Computed distance to the site's neighbours, maximum gap near the Fermi level and substitution energy of point defects in crystals that contain sulfur

We calculate the distance to the site's neighbours, maximum gap near the Fermi level and substitution energy of 9 point defects in crystals that contain sulfur with r2SCAN in VASP and collect the values in the table below.

| crystal | crystal structure | defect | mean distance to neighbours (Å) | max. gap near the Fermi level (eV) | substitution energy (eV) |
|---|---|---|---|---|---|
| Zn3CdTeS3 | P3m1 | Cl-doped, cell of 32 atoms | 2.7040 | 1.159 | 0.29 |
| HfS2 | – | Se-doped, sheet, cell of 36 atoms | 2.6720 | 1.635 | 0.41 |
| Zn3SeS2 | P3m1 | Cl-doped, cell of 24 atoms | 2.5590 | 2.230 | 1.60 |
| SnS2 | I4_1/amd | Be-doped, cell of 24 atoms | 2.4263 | 0.580 | 1.81 |
| Zn2HgS3 | P3m1 | P-doped, cell of 36 atoms | 2.3996 | 0.583 | 1.59 |
| MgZn2CdS4 | P3m1 | Al-doped, cell of 32 atoms | 2.2824 | 2.517 | 0.42 |
| Be3Te2S | Cc | Li-doped, cell of 36 atoms | 2.2564 | 2.239 | 0.24 |
| Li2GePbS4 | I-42m | Al-doped, cell of 32 atoms | 2.2413 | 2.558 | -0.67 |
| ZnS | wurtzite | N-doped, cell of 36 atoms | 1.9623 | 2.619 | 3.45 |

In most pairs of crystals, the one with the larger distance to the site's neighbours has the smaller maximum gap near the Fermi level. Cl-doped Zn3CdTeS3 and Be-doped SnS2 go against this tendency: Cl-doped Zn3CdTeS3 has the larger distance to the site's neighbours (2.7040 Å against 2.4263 Å), yet its maximum gap near the Fermi level is larger (1.159 eV against 0.580 eV). The maximum gap near the Fermi level peaks at 2.619 eV for N-doped ZnS and bottoms out at 0.580 eV for Be-doped SnS2.